**Films that contain copper, calculated surface energy and mean nearest-neighbour distance**

For 11 films that contain copper, SIESTA calculations at the PBE level give the surface energy and mean nearest-neighbour distance shown below.

\begin{tabular}{lrrrr}
\hline
crystal & crystal structure & film & surface energy (J/m²) & mean nearest-neighbour distance (Å) \\
\hline
CuAuI2(11-20) & P3m1 & 6.7 Å & 0.0 & 2.67 \\
Ba2CuO3(001) & Immm & 6.5 Å & 0.5 & 2.23 \\
LiCuS(11-20) & P6\_3/mmc & 7.8 Å & 0.5 & 2.32 \\
LiCuPb(11-20) & P6\_3/mmc & 9.3 Å & 0.7 & 2.77 \\
CuO(101) & P4\_2/mmc & 10.1 Å & 0.8 & 1.91 \\
CuAu2(0001) & P-3m1 & 6.7 Å & 0.8 & 2.69 \\
LaCuO2(11-20) & R-3m & 5.7 Å & 0.8 & 1.95 \\
InCuO2(10-10) & R-3m & 4.8 Å & 1.3 & 1.90 \\
LiCu3(100) & I4/mmm & 9.1 Å & 1.4 & 2.51 \\
CoCu2(001) & I4/mmm & 22.0 Å & 1.8 & 2.49 \\
Hf2Cu(001) & I4/mmm & 11.2 Å & 2.8 & 2.81 \\
\hline
\end{tabular}

The largest mean nearest-neighbour distance belongs to Hf2Cu(001) (2.81 Å), the smallest to InCuO2(10-10) (1.90 Å). Surface energy and mean nearest-neighbour distance are not clearly related in these data.